## Calculated effective hole mass and effective electron mass of crystals of three elements

For 10 crystals of three elements, the effective hole mass and effective electron mass were calculated with LDA using GPAW. The results are collected in the following table. The atomic positions and cell parameters were fixed at the result of a preceding relaxation with rev-vdW-DF2. The mean atomic mass requires no calculation of the crystal, as it is fixed by the chemical formula.

| crystal | hole mass (mₑ) | electron mass (mₑ) | mean atomic mass (u) |
|---|---|---|---|
| Ge4Te3S (Pm) | 0.1 | 0.168 | 88 |
| HfPbO3 (P4mm) | 0.6 | 0.309 | 87 |
| HfSnS4 (P-3m1) | 0.8 | 0.432 | 71 |
| Co2Br5Cl (Amm2) | 3.3 | 1.200 | 69 |
| CdSn3O4 (C2/m) | 1.2 | 0.507 | 67 |
| CdSn3O4 (P4mm) | 0.9 | 0.938 | 67 |
| ZrSnS4 (P-3m1) | 0.7 | 0.467 | 56 |
| GeSnO2 (Cmc2_1) | 1.0 | 0.452 | 56 |
| MgSnS2 (P4mm) | 0.7 | 0.379 | 52 |
| Ga2Ge2O5 (P-3m1) | 1.0 | 0.974 | 41 |

No crystal in the table exceeds the effective hole mass of Co2Br5Cl, which is 3.3 mₑ, and none falls below that of Ge4Te3S, which is 0.1 mₑ. A larger effective electron mass mostly goes together with a larger effective hole mass in this table.

One departure from the trend concerns CdSn3O4 (P4mm) and GeSnO2. With an effective electron mass of 0.938 mₑ, CdSn3O4 (P4mm) lies above GeSnO2 at 0.452 mₑ, but its effective hole mass, 0.9 mₑ, is smaller than that of GeSnO2, 1.0 mₑ. Dividing the table into the 4 crystals that contain sulfur and the remainder gives mean effective hole masses of 0.6 mₑ and 1.3 mₑ, respectively.